Table of density and volume per atom for crystals of space group C2/m

The values in the table are computed ones: the density and volume per atom of 12 crystals of space group C2/m, from RPBE runs in SIESTA. The mean atomic mass is not a calculated property here. It is taken straight from the composition given by the formula.

| crystal | density (g/cm³) | volume per atom (Å³) | mean atomic mass (u) |
|---|---|---|---|
| Al3Cu | 3.916 | 15.3 | 36 |
| In | 6.470 | 29.5 | 115 |
| Ba3In2Sb4 | 5.311 | 39.2 | 125 |
| Zr3HfC4 | 7.905 | 13.1 | 63 |
| Bi | 9.766 | 35.5 | 209 |
| BaPd2As2 | 7.274 | 22.8 | 100 |
| Sr4CoCuN4 | 4.576 | 19.2 | 53 |
| Al5NiCu2Rh2 | 6.055 | 14.4 | 53 |
| Pd3Sb2Se2 | 7.684 | 22.2 | 103 |
| Al2Cu3 | 6.104 | 13.3 | 49 |
| HfTiO4 | 6.065 | 13.2 | 48 |
| WMoSi4 | 7.870 | 13.8 | 65 |

A larger volume per atom is usually found in the crystals with a higher mean atomic mass, although not in every case. Compare Zr3HfC4 with Al3Cu. Although Zr3HfC4 has a higher mean atomic mass (63 u versus 36 u), its volume per atom is smaller (13.1 Å³ versus 15.3 Å³). The mean volume per atom is 14.3 Å³ among the 3 crystals that contain aluminium and 23.2 Å³ among the rest.